Minimum direct gap and effective hole mass for a set of crystals that contain oxygen

Here are calculated values for 6 crystals that contain oxygen, covering minimum direct gap and effective hole mass, obtained with AM05 using SIESTA. The geometries used here come from an earlier relaxation with r2SCAN. The mean atomic mass in the table is not a calculated result but follows directly from the formula.

| crystal | structure | minimum direct gap (eV) | hole mass (mₑ) | mean atomic mass (u) |
|---|---|---|---|---|
| ZrO2 | fluorite | 3.7 | 0.7 | 41.1 |
| HfTi3O8 | C2/m | 1.9 | 2.5 | 37.5 |
| Ba3CaTa2O9 | P6_3/mmc | 3.6 | 2.5 | 63.9 |
| HfO2 | fluorite | 3.8 | 0.7 | 70.2 |
| TiO2 | fluorite | 1.8 | 0.6 | 26.6 |
| Ba2ZnGe2O7 | P-42_1m | 3.5 | 3.3 | 49.8 |

As a rough rule in this table, the minimum direct gap is larger for crystals whose mean atomic mass is higher, although not every pair follows it. This does not hold for Ba3CaTa2O9 and ZrO2: the mean atomic mass of Ba3CaTa2O9 is higher (63.9 u compared with 41.1 u), but its minimum direct gap is smaller, 3.6 eV against 3.7 eV. In the sequence TiO2 1.8 eV, ZrO2 3.7 eV, HfO2 3.8 eV, each step down the group gives a larger value of the minimum direct gap.